Properties of point defects in crystals that contain tungsten: distance to the site's neighbours and density of states near the Fermi level

Calculations with PBE, performed in VASP, provide the distance to the site's neighbours and density of states near the Fermi level of the 8 point defects in crystals that contain tungsten shown below.

```
crystal     crystal structure                                            defect  mean distance to neighbours (Å)  DOS within 0.4 eV of the Fermi level (states/eV per atom)
TaWCN                    Pmm2                                            25% Nb                             2.25                                                      0.107
W2MoSi6                  Immm                                          16.7% Ge                             2.68                                                      0.156
W2MoSi4Ge2                 Cm                        Al-doped, cell of 27 atoms                             2.68                                                      0.192
WSi2                   I4/mmm                                            25% As                             2.68                                                      0.271
WMoSiC                   Pmm2  12.5% N, +0.5% biaxial strain in the (100) plane                             2.24                                                      0.460
W3Mo                     R-3m    20% Cr, +1% biaxial strain in the (0001) plane                             2.74                                                      0.554
W2B                    I4/mcm     25% Re, −2% biaxial strain in the (001) plane                             2.75                                                      0.565
NbW2Mo2                  I4mm                                            10% Pb                             2.87                                                      0.568
```

Crystals with a higher density of states near the Fermi level generally have a larger distance to the site's neighbours as well. The tendency does not hold for WMoSiC with 12.5% N and W2MoSi6 with 16.7% Ge: WMoSiC with 12.5% N has the higher density of states near the Fermi level of the two, 0.460 states/eV per atom against 0.156 states/eV per atom, but its distance to the site's neighbours, 2.24 Å, is smaller than that of W2MoSi6 with 16.7% Ge, 2.68 Å.